Listed are 20 crystals that contain magnesium and their cohesive energies. The calculations used AFQMC and were carried out in the unnamed code. Relaxation of the structures was done earlier, using r2SCAN. Unlike the other columns, the mean atomic mass needs no calculation. The formula fixes it.

```
crystal	structure	cohesive energy (eV/atom)	mean atomic mass (u)
SrMgC4	Cmmm	5.455	27
MgTe	NiAs type	3.033	76
Ca2MgO3	P-3m1	5.309	25
MgO	wurtzite	5.086	20
MgSe	NiAs type	3.596	52
Mg2PN3	Cmc2_1	4.657	20
MgC2	C2/m	5.261	16
MgS	NiAs type	4.002	28
SrMg2O3	Immm	5.135	31
MgSe	rock salt	3.588	52
CaMgC4	Cmmm	5.517	19
Mg2AsN3	Cmc2_1	4.145	28
MgAs2O6	C2/m	4.337	30
MgSb2O6	C2/m	4.353	40
MgCN2	R-3m	5.389	16
MgP2O6	C2/m	5.140	20
Mg2SiGeN4	I-4	4.934	26
MgInAsSe	R3m	3.288	73
MgBeC4	Cmmm	5.391	14
MgC2	P4_2/mnm	5.307	16
```

As a rule here, the cohesive energy is lower in crystals whose mean atomic mass is higher. Not every crystal fits. SrMgC4 has the higher mean atomic mass (27 u, against 16 u for MgC2 (C2/m)) but the higher cohesive energy (5.455 eV/atom, against 5.261 eV/atom). The mean cohesive energy is 3.491 eV/atom for the 3 crystals that contain selenium and 4.850 eV/atom for all others. In the series MgP2O6 5.140 eV/atom, MgAs2O6 4.337 eV/atom, MgSb2O6 4.353 eV/atom, one element moves down its group, but the cohesive energy neither rises nor falls all the way.